The table below lists band gap, formation energy and effective electron mass for 6 crystals of space group P-42m that contain nitrogen. All values were calculated at the PBE level with CP2K.

| crystal | band gap (eV) | formation energy (eV/atom) | electron mass (mₑ) |
|---|---|---|---|
| YGa6InN8 | 1.1 | -0.46 | 0.14 |
| YGa2InN4 | 0.8 | -0.50 | 0.16 |
| ScGa6InN8 | 1.5 | -0.52 | 0.17 |
| YAl2InN4 | 1.3 | -0.93 | 0.22 |
| ScAl2InN4 | 2.3 | -1.04 | 0.26 |
| ScAl2GaN4 | 2.9 | -1.19 | 0.29 |

In this table the effective electron mass is largest for ScAl2GaN4 and smallest for YGa6InN8, with values of 0.29 mₑ and 0.14 mₑ. A crystal that is first when ordered by effective electron mass is last when ordered by formation energy, and this inversion holds for the whole table. The 3 crystals that contain aluminium have a mean effective electron mass of 0.26 mₑ. For the others the mean is 0.16 mₑ. Whether each of these crystals can be synthesised is not shown by calculations of this kind, and some are known only on paper.